## Computed maximum gap near the Fermi level, distance to the site's neighbours and change in volume per atom of selected point defects in crystals that contain sulfur

The table below gives the maximum gap near the Fermi level, distance to the site's neighbours and change in volume per atom of 13 point defects in crystals that contain sulfur, calculated with rVV10 in the unnamed code.

| crystal | crystal structure | defect | max. gap near the Fermi level (eV) | mean distance to neighbours (Å) | change in volume (%) |
|---|---|---|---|---|---|
| Sn2SeS | Pmn2_1 | 6.25% Al | 0.6 | 2.5328 | −1.8 |
| Mo2SBr2 | Cmcm | Se-doped, cell of 30 atoms | 0.9 | 2.5800 | −1.4 |
| InSbS | C2/m | O-doped, cell of 36 atoms | 0.6 | 2.1780 | −1.1 |
| PdGeS3 | C2/m | Ga-doped, cell of 30 atoms | 0.9 | 2.3125 | −1.1 |
| Sb2S3 | Pnma | Pd-doped, cell of 40 atoms | 0.4 | 2.4732 | −0.8 |
| WMoSe3S | Pmn2_1 | V-doped, cell of 24 atoms | 0.6 | 2.4990 | −0.7 |
| Ge3SnSe3S | Pm | Br-doped, cell of 32 atoms | 0.8 | 2.9760 | −0.3 |
| Bi2S2O | Cmme | P-doped, cell of 30 atoms | 0.5 | 2.8686 | −0.2 |
| Ge8Te3Se3S2 | Pm | 6.25% Bi | 0.4 | 2.9935 | 0.8 |
| Al4Se3S | P3m1 | Sn-doped, cell of 32 atoms | 1.0 | 2.6939 | 0.8 |
| GeS | P2_1/m | 4.17% Pb | 0.7 | 2.8476 | 1.4 |
| Ga3Se2S | P3m1 | Te-doped, cell of 36 atoms | 0.3 | 2.6615 | 1.4 |
| HfSnSe2S2 | P3m1 | Te-doped, cell of 24 atoms | 0.2 | 2.9050 | 1.9 |

At 1.9 %, the change in volume per atom of Te-doped HfSnSe2S2 is the largest in the set. At the other end is Sn2SeS with 6.25% Al, with −1.8 %. On the whole, the distance to the site's neighbours and the change in volume per atom rise together: a larger distance to the site's neighbours mostly goes with a larger change in volume per atom.

Compare Br-doped Ge3SnSe3S with Te-doped Ga3Se2S: the distance to the site's neighbours is 2.9760 Å for Br-doped Ge3SnSe3S and 2.6615 Å for Te-doped Ga3Se2S, so Br-doped Ge3SnSe3S has the larger distance to the site's neighbours. Its change in volume per atom, however, is smaller, −0.3 % against 1.4 %. Compare P-doped Bi2S2O (distance to the site's neighbours 2.8686 Å, change in volume per atom −0.2 %) with GeS with 4.17% Pb (distance to the site's neighbours 2.8476 Å, change in volume per atom 1.4 %): the first property is nearly equal, the second is not.